We calculate the elastic constant C13, minimum optical phonon frequency, elastic constant C11 and elastic constant C12 of 13 crystals of space group P3m1 with rigid-ion Morse, using LAMMPS 22 Jul 2025, and collect the results in the table below.

| crystal | C13 (GPa) | min. optical phonon at Γ (cm⁻¹) | C11 (GPa) | C12 (GPa) |
|---|---|---|---|---|
| Zn5NiO6 | 122.2 | 56 | 210.98 | 140 |
| Zn5CoO6 | 117.3 | 56 | 205.53 | 135 |
| MnZn5O6 | 111.3 | 49 | 191.57 | 126 |
| MgZnO2 | 110.3 | 136 | 190.79 | 126 |
| Mg5CoO6 | 101.8 | 70 | 171.14 | 115 |
| Mg3Co5O8 | 97.6 | 47 | 170.42 | 110 |
| MgCo7O8 | 95.5 | 44 | 170.24 | 108 |
| CaZn3O4 | 94.5 | 41 | 147.74 | 92 |
| CaZn2O3 | 80.5 | 44 | 131.58 | 87 |
| Zn4SiGeO8 | 66.0 | 49 | 140.04 | 99 |
| Mg4SiGeO8 | 64.8 | 87 | 145.76 | 81 |
| Mg4SiSnO8 | 61.8 | -65 | 107.83 | 92 |
| Mg4GeSnO8 | 60.0 | -99 | 114.32 | 95 |

Zn5NiO6 has the highest elastic constant C12 in the table, 140 GPa, and Mg4SiGeO8 has the lowest, 81 GPa. In general, a higher elastic constant C12 goes with a higher elastic constant C13 in this table. Mg4GeSnO8 does not fit this tendency: its elastic constant C12 is higher than that of CaZn2O3 (95 GPa against 87 GPa), yet its elastic constant C13 is lower, 60.0 GPa against 80.5 GPa. Zn4SiGeO8 and CaZn3O4 also break the trend: Zn4SiGeO8 has the higher elastic constant C12 (99 GPa against 92 GPa), yet its elastic constant C13 is lower (66.0 GPa against 94.5 GPa). The mean elastic constant C12 is 91 GPa for the 3 crystals that contain silicon and 113 GPa for the rest.

Read each negative entry in the table as an imaginary frequency. If you find one, the structure is not stable in the form we computed.